### Point defects in crystals that contain nitrogen, calculated density of states near the Fermi level, change in volume per atom and distance to the site's neighbours

The density of states near the Fermi level, change in volume per atom and distance to the site's neighbours shown here for 11 point defects in crystals that contain nitrogen are calculated values. VASP 6.6.1 was used, with PBEsol as the method.

```
crystal    crystal structure                                             defect  DOS within 0.4 eV of the Fermi level (states/eV per atom)  change in volume (%)  mean distance to neighbours (Å)
HfTiN2                P4/mmm                                            6.25% P                                                      0.392                 3.388                           2.3725
Hf4C3N                 Pm-3m                                              25% Y                                                      0.146                 5.671                           2.3311
ZrN                     Immm      25% Hf, +3% biaxial strain in the (110) plane                                                      0.320                −0.523                           2.2887
Zr2CN                   R-3m                         Mo-doped, cell of 28 atoms                                                      0.251                −1.370                           2.2790
HfMoN2                 P-6m2                         Nb-doped, cell of 36 atoms                                                      0.301                −0.498                           2.2732
Nb3CN2                 P-6m2                          W-doped, cell of 24 atoms                                                      0.341                −0.677                           2.2018
ZrHfTi2N4             I4/mmm                         Ta-doped, cell of 32 atoms                                                      0.416                −0.643                           2.1708
TaVWN3                   P-6                                           16.7% Nb                                                      0.560                −0.024                           2.1348
HfTi2N3                P-3m1                          V-doped, cell of 24 atoms                                                      0.379                −0.697                           2.1271
TiN                   I4/mmm  6.25% C, −0.75% biaxial strain in the (001) plane                                                      0.395                 0.181                           2.0814
B7P2N5                   R3m                                           3.57% Si                                                      0.100                 0.535                           1.7776
```

For TaVWN3 with 16.7% Nb, a density of states near the Fermi level of 0.560 states/eV per atom is calculated, which is the highest in the table. The lowest density of states near the Fermi level is that of B7P2N5 with 3.57% Si, 0.100 states/eV per atom. Between distance to the site's neighbours and density of states near the Fermi level, no clear connection can be made out for these crystals. A mean density of states near the Fermi level of 0.246 states/eV per atom is found for the 3 crystals that contain carbon, compared with 0.358 states/eV per atom for the rest.